Calculated values of density of states near the Fermi level, net spin moment per atom and degree of spin polarisation near the Fermi level for crystals that contain silver

The table lists the density of states near the Fermi level, net spin moment per atom and degree of spin polarisation near the Fermi level of 12 crystals that contain silver, calculated with r2SCAN+rVV10 in VASP. The calculations used structures relaxed beforehand with PBEsol.

```
crystal    structure  DOS within 0.2 eV of the Fermi level (states/eV per atom)  net moment per atom (μB)  degree of spin polarisation (%)
MnAgPtGe       F-43m                                                       0.31                     1.085                             2.13
MnAgPtSn       F-43m                                                       0.32                     1.066                             9.21
MnAgPtPb       F-43m                                                       0.33                     1.121                            15.29
CoCu5AgPt       Pmm2                                                       0.35                     0.221                            23.01
MnAlAgPt       F-43m                                                       0.35                     1.039                            17.33
MnGaAgPt       F-43m                                                       0.36                     1.042                            15.13
CoAgPdSn          Pm                                                       0.46                     0.439                            26.61
CoAg         WC type                                                       0.49                     0.926                            48.04
Ti3Ag5        P4/mmm                                                       0.54                     0.333                             5.86
CoCu2Ag         Pmm2                                                       0.86                     0.419                            65.38
Co5Ni4Ag        P3m1                                                       0.89                     1.201                            70.16
EuAgSb      P6_3/mmc                                                       1.19                     2.335                            98.61
```

Crystals with a higher density of states near the Fermi level mostly had a higher degree of spin polarisation near the Fermi level as well. Ti3Ag5 and CoCu5AgPt went against this tendency. Ti3Ag5 had the higher density of states near the Fermi level (0.54 states/eV per atom against 0.35 states/eV per atom), yet its degree of spin polarisation near the Fermi level (5.86 %) was lower than that of CoCu5AgPt (23.01 %).